# Crystals that contain cadmium and their Poisson's ratio, maximum zone-centre phonon frequency without LO shift and transverse speed of sound

The Poisson's ratio, maximum zone-centre phonon frequency without LO shift and transverse speed of sound shown here for 17 crystals that contain cadmium were obtained by calculation, with MACE-MPA-0 as the method and MACE as the program.

| crystal | Poisson's ratio | max. phonon at Γ, no LO shift (cm⁻¹) | transverse speed of sound (km/s) |
|---|---|---|---|
| Mg3Zn4CdS8 (Pm) | 0.3315 | 354.7 | 2.6 |
| Cd4HgTe5 (Imm2) | 0.3370 | 144.2 | 1.5 |
| BaCdSO (Cmcm) | 0.3498 | 529.6 | 1.8 |
| HfCd4SnO8 (P2/m) | 0.3515 | 617.7 | 2.4 |
| HfCd2SnO6 (R3) | 0.3574 | 638.2 | 2.3 |
| LaCd2SbO6 (R-3) | 0.3062 | 650.4 | 2.9 |
| Li4MgCdO4 (C2/m) | 0.2730 | 568.4 | 3.5 |
| Cd4SiSnO8 (P2/m) | 0.3528 | 722.0 | 2.6 |
| MgCdHg8Se10 (P3m1) | 0.3538 | 257.1 | 1.4 |
| CdCo6Ge6 (P6/mmm) | 0.3360 | 311.4 | 2.6 |
| Be4CdAu3 (R3) | 0.3692 | 392.2 | 1.9 |
| Mg4CdHgAs4 (Pm) | 0.3807 | 234.6 | 1.6 |
| CdPdO2 (Pmna) | 0.3852 | 539.7 | 2.1 |
| Mg3Zn2CdO6 (P3m1) | 0.3003 | 561.4 | 3.6 |
| Ca8MgCdSe10 (P3m1) | 0.3517 | 233.9 | 2.0 |
| CdCoNiGe (P4mm) | 0.3337 | 208.4 | 2.3 |
| Al4CdCuO8 (F-43m) | 0.3224 | 767.2 | 3.8 |

As a rule, though not a strict one, the crystals with a higher transverse speed of sound are also those with a higher maximum zone-centre phonon frequency without LO shift. One exception is CdCoNiGe compared with BaCdSO. Although the transverse speed of sound of CdCoNiGe is higher, at 2.3 km/s against 1.8 km/s, its maximum zone-centre phonon frequency without LO shift of 208.4 cm⁻¹ is lower than the 529.6 cm⁻¹ of BaCdSO.